# Table: mean nearest-neighbour distance, formation energy and density for crystals of three elements

This table holds the mean nearest-neighbour distance, formation energy and density for 8 crystals of three elements. None of it is measured: the numbers were computed with PBE+D3(BJ), using VASP 6.6.1.

\begin{tabular}{lrrr}
\hline
crystal & mean nearest-neighbour distance (Å) & formation energy (eV/atom) & density (g/cm³) \\
\hline
Sn5Se8S2 (P-3m1) & 2.696 & -0.393 & 5.721 \\
W4Te3S5 (P3m1) & 2.520 & -0.549 & 8.971 \\
GaAgBr4 (Cmcm) & 2.433 & -0.821 & 4.145 \\
Zn3SeS2 (C222) & 2.388 & -0.643 & 5.079 \\
VMo3S8 (Imm2) & 2.374 & -0.998 & 4.855 \\
ZnPbO3 (C2/m) & 2.042 & -1.083 & 7.635 \\
TaInF5 (Immm) & 2.029 & -2.100 & 4.691 \\
TaBiF8 (Cmmm) & 2.016 & -2.746 & 6.454 \\
\hline
\end{tabular}

No crystal in the table has a formation energy above that of Sn5Se8S2 (-0.393 eV/atom) or below that of TaBiF8 (-2.746 eV/atom). On the whole, the formation energy goes up as the mean nearest-neighbour distance goes up. Expect some exceptions. An exception to watch for is GaAgBr4. Its mean nearest-neighbour distance of 2.433 Å is above the 2.388 Å of Zn3SeS2, and still its formation energy (-0.821 eV/atom) is lower than that of Zn3SeS2 (-0.643 eV/atom).